# Distance to the site's neighbours, change in volume per atom and maximum gap near the Fermi level across point defects in crystals that contain tungsten

We ran PBE+D3(BJ) in VASP 6.6.1 on 11 point defects in crystals that contain tungsten. What came out is the distance to the site's neighbours, change in volume per atom and maximum gap near the Fermi level you see in the table.

```
crystal      crystal structure                      defect  mean distance to neighbours (Å)  change in volume (%)  max. gap near the Fermi level (eV)
W2SeS3                  Pmn2_1   I-doped, cell of 24 atoms                            2.778                  1.66                                 0.6
W2TeSe3                   P3m1                    8.33% Sb                            2.745                  0.67                                 0.6
WSeS                    P6_3mc  Br-doped, cell of 24 atoms                            2.634                  0.18                                 0.5
WMo2Se3S3                   Cm  Br-doped, cell of 27 atoms                            2.605                  0.03                                 0.6
W2Mo2Se3S5                P3m1  As-doped, cell of 36 atoms                            2.537                 -0.60                                 0.5
WMoS4                      R3m  As-doped, cell of 24 atoms                            2.525                 -0.80                                 0.6
W3MoSe4S4                   Cm                      25% Cl                            2.544                 -1.04                                 0.3
W3MoSe3S5                   Cm                       20% P                            2.428                 -1.12                                 0.3
W2Mo2Te5Se3                 Cm                      10% Sb                            2.752                 -1.25                                 0.3
WSe2                  P6_3/mmc   P-doped, cell of 24 atoms                            2.411                 -1.29                                 0.6
WMoSe3S                 Pmn2_1                     8.33% P                            2.419                 -1.74                                 0.5
```

- For the distance to the site's neighbours, the two ends are I-doped W2SeS3 at 2.778 Å and P-doped WSe2 at 2.411 Å.
- Now compare the distance to the site's neighbours with the change in volume per atom. A larger distance to the site's neighbours mostly comes with a larger change in volume per atom.
- But look at W2Mo2Te5Se3 with 10% Sb and As-doped W2Mo2Se3S5. W2Mo2Te5Se3 with 10% Sb has the larger distance to the site's neighbours, 2.752 Å against 2.537 Å. Yet its change in volume per atom is smaller: -1.25 % against -0.60 %.
- Here's a pair worth a look. Distance to the site's neighbours: 2.745 Å for W2TeSe3 with 8.33% Sb, 2.752 Å for W2Mo2Te5Se3 with 10% Sb. Close. Change in volume per atom: 0.67 % and -1.25 %. Not close.